Here are 10 point defects in crystals that contain oxygen with their outward shift of the neighbours, maximum shift of a host atom, maximum atomic spin moment and gap between filled and empty levels. These values come from PBEsol calculations run in VASP.

| crystal | crystal structure | defect | mean outward shift of neighbours (Å) | max. shift of a host atom (Å) | max. spin moment of an atom (μB) | gap between filled and empty levels (eV) |
|---|---|---|---|---|---|---|
| ZnGa2O4 | spinel | Zn-on-Ga antisite, cell of 28 atoms | 0.05 | 0.054 | 0.13 | 0.000 |
| LiTa2AgO6 | R3 | Ag vacancy, cell of 39 atoms | −0.01 | 0.142 | 0.16 | 0.000 |
| MgZnO2 | R-3m | Zn vacancy, +2.4% biaxial strain in the (0001) plane, cell of 27 atoms | 0.16 | 0.163 | 0.15 | 0.000 |
| Mg2SiO4 | Imma | Mg vacancy (site 2 of 3), cell of 27 atoms | 0.10 | 0.185 | 0.52 | 0.000 |
| KNaTiO3 | C2/c | K vacancy, cell of 35 atoms | 0.14 | 0.194 | 0.07 | 0.000 |
| NaLiNb2O6 | R3 | Nb-on-Na antisite, cell of 40 atoms | −0.20 | 0.424 | 0.00 | 0.000 |
| TiFe2PbO6 | R3 | Fe vacancy (site 1 of 2), cell of 39 atoms | 0.26 | 0.481 | 3.65 | 0.129 |
| LaYO3 | P3m1 | La vacancy, +2% biaxial strain in the (0001) plane, cell of 29 atoms | 0.31 | 0.609 | 0.26 | 0.000 |
| Li3CrO4 | Pmn2_1 | Li-on-Cr antisite, cell of 32 atoms | 0.20 | 0.823 | 0.54 | 0.473 |
| RbNbO3 | Amm2 | Nb vacancy, cell of 29 atoms | −0.23 | 1.690 | 0.31 | 0.927 |

If you sort by maximum shift of a host atom, the Nb vacancy in RbNbO3 comes out on top with 1.690 Å and the Zn-on-Ga antisite in ZnGa2O4 at the bottom with 0.054 Å. As a rough rule, crystals with a larger gap between filled and empty levels here also tend to have a larger maximum shift of a host atom, though not in every case. For the Fe vacancy in TiFe2PbO6 and the La vacancy in LaYO3, the gap between filled and empty levels is 0.129 eV and 0.000 eV, and the maximum shift of a host atom is 0.481 Å and 0.609 Å. Here the crystal with the larger gap between filled and empty levels has the smaller maximum shift of a host atom, against the tendency.